Calculated work function and surface energy of films that contain hafnium

Here we collect the work function and surface energy of 15 films that contain hafnium. The values come from calculations with PBE, run in VASP.

```
crystal          crystal structure    film  work function (eV)  surface energy (J/m²)
Hf3O8(010)                    Cmmm  16.8 Å                6.77                    0.6
HfPtBi(110)                   I4mm   7.2 Å                3.90                    1.0
HfNbO4(010)                   Pmmn   5.4 Å                3.30                    1.2
HfTiN2(110)                 P4/mmm   6.6 Å                2.45                    1.3
Hf3TiC2N2(110)                P4mm   6.8 Å                3.05                    1.5
HfTiSi2Ge2(110)               F222   6.6 Å                4.57                    1.5
ZrHf3O8(010)                  Cmmm   3.5 Å                5.81                    1.9
HfCoNiSi2(100)               I-4m2   3.7 Å                4.41                    2.1
HfCo2Si2(100)               I4/mmm   3.7 Å                4.66                    2.3
ZrHfCo4Si4(010)               C2/m   3.7 Å                4.66                    2.3
ZrHfNbN3(100)               P2_1/m  11.2 Å                4.24                    2.4
HfNb2VC4(11-20)                R3m   6.3 Å                3.83                    3.0
Hf2CN(010)                    C2/m   6.5 Å                3.39                    3.2
HfNbC2(11-20)                 R-3m   6.4 Å                3.64                    3.3
Hf2TiC3(10-10)               P-3m1   8.4 Å                3.65                    3.8
```

- The work function is largest for Hf3O8(010), at 6.77 eV. It is smallest for HfTiN2(110), at 2.45 eV.
- In this set, the surface energy does not follow the work function in any clear way.
- HfPtBi(110) and HfNb2VC4(11-20) match closely in work function (3.90 eV, 3.83 eV). Yet the surface energy of HfPtBi(110) is 1.0 J/m², while that of HfNb2VC4(11-20) is 3.0 J/m².